This table collects elastic constant C11, Young's modulus and elastic constant C44 for 19 crystals that contain selenium, all obtained from PET-OMAD-S calculations in UPET.

```
crystal,structure,C11 (GPa),Young's modulus (GPa),C44 (GPa)
Mg3ZnSe4,P3m1,68.5,40,12.40
HfSiSe,P4/nmm,212.3,185,85.72
Sn4Se3S5,R3m,80.0,63,22.37
ZnTl2GeSe4,I-42m,47.3,37,11.39
TiZnCdSe4,I-4,47.0,34,14.29
Mg8TeSe4S3,R-3m,119.6,103,43.18
Zn2CdSe3,P3m1,90.4,59,19.35
Mg5Se2S3,I-4m2,77.0,41,21.38
Rb4TiSe4,P-43m,30.5,20,6.16
CsYSe2,R-3m,65.5,58,27.08
K2SeBr6,Fm-3m,20.5,18,8.83
LiMoSe2,R-3m,109.0,85,31.88
Be3CdSe3S,R3m,122.1,90,30.84
ZnSe,zinc blende,85.2,73,38.65
HgSnTeSe,P4/mmm,68.9,54,14.69
SnSe,rock salt,137.4,60,9.97
Zr3TeSe3S2,R3,96.3,48,10.70
Tl3SbSe3,R3m,36.5,23,8.55
BiSe3,P4/mmm,128.0,50,7.75
```

Sorting by Young's modulus shows a tendency: a higher Young's modulus is usually paired with a higher elastic constant C11. The tendency does not hold for ZnSe and BiSe3. Although ZnSe has the higher Young's modulus, 73 GPa against 50 GPa, its elastic constant C11 of 85.2 GPa is lower than the 128.0 GPa of BiSe3. Sn4Se3S5 also runs against the tendency. Its Young's modulus is higher than that of Zr3TeSe3S2 (63 GPa against 48 GPa), yet its elastic constant C11 is lower than that of Zr3TeSe3S2 (80.0 GPa against 96.3 GPa). Calculations of this kind say nothing about whether each crystal can be made, and some of these crystals exist only on paper.